Calculated maximum atomic spin moments of crystals of four elements

The following table gives the maximum atomic spin moments of 12 crystals of four elements, as calculated in the unnamed plane-wave code with HSE06. All calculations used structures that had been relaxed beforehand with PBE. The mean atomic mass column follows from the chemical formula and does not depend on the calculations.

<table>
<tr><th>crystal</th><th>structure</th><th>max. spin moment of an atom (μB)</th><th>mean atomic mass (u)</th></tr>
<tr><td>Ba2ZrMnO6</td><td>P4/mmm</td><td>2.712</td><td>51.7</td></tr>
<tr><td>TaV2MoO8</td><td>Cm</td><td>1.485</td><td>42.2</td></tr>
<tr><td>YTiAl2O6</td><td>Imm2</td><td>0.718</td><td>28.7</td></tr>
<tr><td>Zn2Fe6BN</td><td>P4/mmm</td><td>2.693</td><td>49.1</td></tr>
<tr><td>Li2TiCoO4</td><td>P1</td><td>2.601</td><td>23.1</td></tr>
<tr><td>ZrCrSiN3</td><td>P3m1</td><td>2.315</td><td>35.6</td></tr>
<tr><td>Ba2CoH6O6</td><td>P2_1/c</td><td>2.590</td><td>29.0</td></tr>
<tr><td>FeAuTeO</td><td>Cmme</td><td>3.455</td><td>99.1</td></tr>
<tr><td>K2MgFeF6</td><td>C2/m</td><td>3.494</td><td>27.2</td></tr>
<tr><td>RbKHo2S4</td><td>C2/m</td><td>4.000</td><td>72.8</td></tr>
<tr><td>Cr2AuRuO4</td><td>C2/m</td><td>2.487</td><td>58.3</td></tr>
<tr><td>HfTi2VSe8</td><td>Pmmm</td><td>1.749</td><td>79.7</td></tr>
</table>

Of the crystals in the table, RbKHo2S4 has the largest maximum atomic spin moment, at 4.000 μB, and YTiAl2O6 has the smallest, at 0.718 μB. The mean atomic mass does not follow the maximum atomic spin moment in any clear way across this set. The maximum atomic spin moment of FeAuTeO (3.455 μB) is close to that of K2MgFeF6 (3.494 μB), but the mean atomic mass is clearly different, at 99.1 u against 27.2 u. Of the crystals in the table, 3 contain titanium. Their mean maximum atomic spin moment is 1.689 μB, while the remaining crystals average 2.803 μB.